# Calculated Drude plasma energy, product of resistivity and mean free path and Fermi velocity of crystals of two elements

Below are 9 crystals of two elements with their Drude plasma energy, product of resistivity and mean free path and Fermi velocity, each calculated with rev-vdW-DF2 using VASP 6.6.1.

\begin{tabular}{lrrr}
\hline
crystal & Drude plasma energy (eV) & resistivity × mean free path (×10⁻¹⁶ Ω m²) & mean Fermi velocity (×10⁵ m/s) \\
\hline
AlRu (CsCl type) & 7.79 & 5.6 & 5.475 \\
TiN (rock salt) & 7.68 & 6.0 & 6.997 \\
InRh (CsCl type) & 4.89 & 12.0 & 3.789 \\
IrTe2 (CdI2 type) & 4.99 & 13.0 & 5.708 \\
Al2Au (antifluorite) & 7.59 & 10.2 & 10.876 \\
ZrC (rock salt) & 3.16 & 31.4 & 5.596 \\
PtRu2 (CdI2 type) & 7.96 & 4.7 & 5.125 \\
VS2 (R-3m) & 3.63 & 13.0 & 3.081 \\
ReO3 (ReO3 type) & 5.60 & 13.3 & 8.292 \\
\hline
\end{tabular}

Al2Au shows the highest Fermi velocity in the table, at 10.876 ×10⁵ m/s, while VS2 shows the lowest Fermi velocity, at 3.081 ×10⁵ m/s. In these crystals, the Fermi velocity does not follow the Drude plasma energy in any clear way.